Listed here are 10 crystals that contain hydrogen with their band gap and volume per atom, calculated at the PBE level using SIESTA. I obtained the mean atomic mass from the formula, not from the calculations.

```
crystal          structure  mean atomic mass (u)  band gap (eV)  volume per atom (Å³)
CsH              CsCl type                    67          2.633                28.247
GaSnPbH               P3m1                    99          0.000                22.232
CdHClO              P6_3mc                    41          2.469                15.927
NaAgPdH4          P4_2/mmc                    34          1.066                11.754
NaAgPdH4             I-4m2                    34          0.196                11.733
ZnAgH3    cubic perovskite                    35          0.000                 9.829
ZrH2              fluorite                    31          0.000                 9.281
ZnCuH3    cubic perovskite                    26          0.000                 8.677
LiHO                   R3m                     8          4.630                 7.894
TiH2              fluorite                    17          0.000                 7.233
```

A higher mean atomic mass usually goes together with a larger volume per atom in this table. ZnAgH3 does not fit this tendency: its mean atomic mass is higher than that of NaAgPdH4 (P4_2/mmc) (35 u against 34 u), yet its volume per atom is smaller (9.829 Å³ against 11.754 Å³). Among these crystals, the volume per atom reaches its maximum of 28.247 Å³ for CsH and its minimum of 7.233 Å³ for TiH2.